The table lists the maximum atomic spin moment, distance to the site's neighbours, change in volume per atom and maximum gap near the Fermi level of 10 point defects in crystals that contain titanium, calculated with PBEsol in VASP.

\begin{tabular}{lrrrrrr}
\hline
crystal & crystal structure & defect & max. spin moment of an atom (μB) & mean distance to neighbours (Å) & change in volume (\%) & max. gap near the Fermi level (eV) \\
\hline
HfTiNi2O6 & R3 & Au-doped, cell of 40 atoms & 1.5 & 2.2458 & 2.25 & 0.3 \\
TiSiO4 & P2/c & 4.17\% N & 0.5 & 1.9147 & 1.42 & 1.4 \\
SrTiO3 & I4/mcm & 4.17\% N & 0.4 & 1.9409 & 0.54 & 1.5 \\
Ba4Zr2HfTiO12 & I4mm & 8.33\% N & 0.5 & 2.1365 & 1.63 & 1.8 \\
Zr2HfTiO8 & Cmmm & N-doped, cell of 24 atoms & 0.4 & 2.1075 & 0.84 & 1.9 \\
HfTi3O8 & Pm & N-doped, cell of 24 atoms & 0.4 & 2.0453 & 0.54 & 2.2 \\
BaTiO3 & R3m & Gd-doped, cell of 35 atoms & 6.7 & 2.2166 & 4.58 & 2.4 \\
LuScTi2O7 & C2 & 16.7\% V & 0.8 & 1.8073 & -0.49 & 2.7 \\
La2TiZnO6 & R-3 & Hf-doped, cell of 30 atoms & 0.4 & 2.0647 & 0.18 & 3.0 \\
Mg2TiO4 & spinel & 3.12\% Cl & 0.5 & 2.3907 & 2.12 & 3.5 \\
\hline
\end{tabular}

A larger change in volume per atom generally went together with a larger distance to the site's neighbours. One exception was TiSiO4 with 4.17% N: its change in volume per atom was larger than that of Hf-doped La2TiZnO6 (1.42 % against 0.18 %), yet its distance to the site's neighbours was smaller (1.9147 Å against 2.0647 Å). Another exception was found for Gd-doped BaTiO3 and Mg2TiO4 with 3.12% Cl. The change in volume per atom of Gd-doped BaTiO3, 4.58 %, was larger than that of Mg2TiO4 with 3.12% Cl, 2.12 %, but the distance to the site's neighbours of Gd-doped BaTiO3, 2.2166 Å, was smaller than that of Mg2TiO4 with 3.12% Cl, 2.3907 Å.